### Table of density, lattice parameter a and band gap for crystals of space group F-43m that contain oxygen

This table collects density, lattice parameter a and band gap for 9 crystals of space group F-43m that contain oxygen, all obtained from PBE calculations in SIESTA.

```
crystal     density (g/cm³)   a (Å)  band gap (eV)
ZrSiO4                2.121  8.3111          5.219
HfGeO4                3.354  8.5457          4.596
Mg4TiSiO8             3.445  8.3426          4.489
HfSnO4                3.282  9.0083          3.684
SrCaZrHfO6            5.766  8.2835          3.400
BaSrZrHfO6            6.663  8.3814          3.325
CaTaSbO6              5.824  7.9393          2.264
CaTaVO6               5.356  7.6989          0.586
LiInIr4O8             9.537  8.9187          0.000
```

No clear relation between the lattice parameter a and the band gap is apparent in these data.

Band gaps calculated with PBE are usually smaller than measured ones.